For 13 crystals that contain sulfur, the band gaps were calculated with PBEsol+D3, using GPAW 26.7.0. The results are given in the table below. The structures entering these calculations were taken from an earlier relaxation with r2SCAN. The column of mean atomic mass requires no calculation, as it is determined by the formula.

```
crystal	structure	band gap (eV)	mean atomic mass (u)
BaCSNCl	P2_1/m	4.011	46.17
Li2S	Pn-3m	2.770	15.31
CsKS2	P-62m	1.519	59.03
Cs5KS6	Amm2	1.510	74.67
CsS	P-62m	1.505	82.48
Zn2SeS	P-4m2	1.488	60.45
Zn6Se5S	Cm	1.284	68.27
AgSbS2	C2/c	1.272	73.44
Cd5SeS4	Imm2	0.772	76.93
Cd3Se2S	Cmc2_1	0.581	87.87
CdHgSeS	Pmm2	0.000	106.01
CdHgTeS	R3m	0.000	118.16
CdHgSeS	Ima2	0.000	106.01
```

On the whole, a larger band gap goes together with a lower mean atomic mass in this table. An exception is found in CsS and AgSbS2: although the band gap of CsS is larger (1.505 eV against 1.272 eV), its mean atomic mass is higher than that of AgSbS2 (82.48 u against 73.44 u). For the 3 crystals that contain mercury, the band gap averages 0.000 eV. The other crystals average 1.671 eV.

Band gaps calculated with PBEsol+D3 are usually smaller than measured ones.